The workflow computed density, band gap and mean nearest-neighbour distance for 11 crystals of space group C2. It used PBEsol as the method and VASP as the program. The results are collected in the following table. The mean atomic mass is fixed by the composition. The calculations play no part in it.

```
crystal         mean atomic mass (u)  density (g/cm³)  band gap (eV)  mean nearest-neighbour distance (Å)
Ge7Sn5                          91.8             6.30           0.00                                 2.58
ZrHf5N2                        126.5            12.36           0.00                                 2.22
TaNbC2                          74.5            11.26           0.00                                 2.22
Al2GaIn3Sb4As2                  92.1             6.55           0.00                                 2.74
MnCrP8                          35.5             4.05           0.00                                 2.21
Sc2In2As3F3                     60.1             4.64           0.17                                 2.31
Y2Sc2AlGaN6                     37.4             5.34           0.70                                 2.17
Al3Ga2Sb5                       82.9             4.74           0.84                                 2.66
Al3InAs2P2                      50.9             3.72           1.45                                 2.41
MgGe3O7                         32.2             4.79           2.80                                 1.79
La3Y3Ta2O14                     57.7             6.83           3.57                                 2.11
```

Of all crystals in the table, Al2GaIn3Sb4As2 has the largest mean nearest-neighbour distance, with 2.74 Å. MgGe3O7 has the smallest, with 1.79 Å. In this table, a larger mean nearest-neighbour distance tends to go with a higher mean atomic mass. The tendency has exceptions. The tendency does not hold for every pair. For Al3Ga2Sb5, the mean nearest-neighbour distance is larger than for ZrHf5N2 (2.66 Å and 2.22 Å), but the mean atomic mass is lower (82.9 u and 126.5 u). The mean nearest-neighbour distance is almost equal for ZrHf5N2 (2.22 Å) and MnCrP8 (2.21 Å). The mean atomic mass, however, is 126.5 u for the first and 35.5 u for the second.